### Computed values for crystals of space group P-43m: volume per atom, density and minimum direct gap

The following table gathers 7 crystals of space group P-43m. For each of them, the volume per atom, density and minimum direct gap were obtained by calculation with PBE+D3 in CP2K.

| crystal | volume per atom (Å³) | density (g/cm³) | minimum direct gap (eV) |
|---|---|---|---|
| GaIn3P4 | 24.629 | 4.535 | 0.66 |
| Al4SbAs3 | 24.816 | 3.801 | 0.82 |
| B4SbAs3 | 14.869 | 5.441 | 1.20 |
| Si3C5 | 9.168 | 3.267 | 1.48 |
| Al3InP4 | 21.774 | 3.047 | 1.81 |
| SiSn3C4 | 14.740 | 6.087 | 1.89 |
| Si3SnC4 | 11.691 | 4.457 | 1.92 |

The density spans a range from 3.047 g/cm³ for Al3InP4 up to 6.087 g/cm³ for SiSn3C4. The density and the volume per atom do not appear to be related in any clear way for these crystals. Throughout, density is taken as the mean atomic mass over the volume per atom. In units of u and Å³, this ratio times 1.6605 is the density in g/cm³. In density, GaIn3P4 and Si3SnC4 are almost alike, at 4.535 g/cm³ and 4.457 g/cm³. In volume per atom they are not: GaIn3P4 has 24.629 Å³, Si3SnC4 has 11.691 Å³.